Calculations with PBEsol, carried out in the unnamed plane-wave code, gave the outward shift of the neighbours, defect formation energy and density of states near the Fermi level of 10 point defects in crystals that contain nitrogen shown in the table.

```
crystal     crystal structure                                                     defect  mean outward shift of neighbours (Å)  defect formation energy (eV)  DOS within 0.4 eV of the Fermi level (states/eV per atom)
Ti3CN2                   C2/m                 Ti vacancy (site 1 of 4), cell of 35 atoms                                  0.08                          4.63                                                       0.28
HfTi2CN2               I4/mmm                               Ti vacancy, cell of 29 atoms                                  0.11                          4.16                                                       0.28
ZrHfCN                 P4/mmm                                N vacancy, cell of 31 atoms                                  0.08                          3.76                                                       0.24
Zr2CN                    R-3m                                N vacancy, cell of 27 atoms                                  0.07                          3.09                                                       0.24
Zr2HfTiN4                P2/m  N vacancy (next to 1 Hf, 2 Ti and 3 Zr), cell of 31 atoms                                  0.08                          3.04                                                       0.36
Zr2HfTi3N6                 Cm                 Zr vacancy (site 2 of 2), cell of 35 atoms                                  0.03                          3.03                                                       0.33
Ta3CN2                    R32                                C vacancy, cell of 23 atoms                                  0.02                          2.13                                                       0.34
Hf5C2N3                  R-3m                                C vacancy, cell of 29 atoms                                  0.09                          1.69                                                       0.26
MoN                    P6_3mc                 Mo vacancy (site 1 of 2), cell of 31 atoms                                  0.00                          0.21                                                       0.43
ZrHfTiN3                 Imm2                        Ti-on-Hf antisite, cell of 30 atoms                                 -0.02                          0.09                                                       0.40
```

When the crystals were compared pairwise, the one with the higher defect formation energy usually also had the larger outward shift of the neighbours. Compared with the C vacancy in Hf5C2N3, the N vacancy in Zr2CN had a higher defect formation energy (3.09 eV against 1.69 eV) but a smaller outward shift of the neighbours (0.07 Å against 0.09 Å), contrary to the trend. All defects were neutral, and their energies refer to atoms exchanged with the pure elements.